For 8 point defects in crystals that contain cadmium we compute the substitution energy and change in volume per atom with PBE in the unnamed plane-wave code. The table gives the values.

```
crystal      crystal structure                      defect  substitution energy (eV)  change in volume (%)
BeCdSn2P4                  I-4  Ga-doped, cell of 32 atoms                    −0.065                −1.673
CdHgTeSe                  P3m1  Al-doped, cell of 36 atoms                    −0.192                −0.379
Cd2TeSe                    R3m  Al-doped, cell of 28 atoms                     0.416                −0.309
Cd8Au5                   I-43m  Ag-doped, cell of 26 atoms                     0.145                 0.089
Zn2In2CdO6                 R3m  Au-doped, cell of 44 atoms                     4.040                 1.204
Zn2Cd2TeSe3               Pmm2  Sb-doped, cell of 32 atoms                     2.183                 1.263
Cd2Hg2Te3Se                R3m  Sb-doped, cell of 32 atoms                     1.103                 1.865
Mg2ZnCdO4                   Cm  La-doped, cell of 32 atoms                    −0.670                 4.335
```

In this table the substitution energy and the change in volume per atom show no clear relation. For the 3 crystals that contain zinc, the mean substitution energy is 1.851 eV, compared with 0.281 eV for the rest. The substitution energy spans from −0.670 eV for La-doped Mg2ZnCdO4 to 4.040 eV for Au-doped Zn2In2CdO6.

The defect energies refer to neutral defects, with atoms exchanged with the pure elements.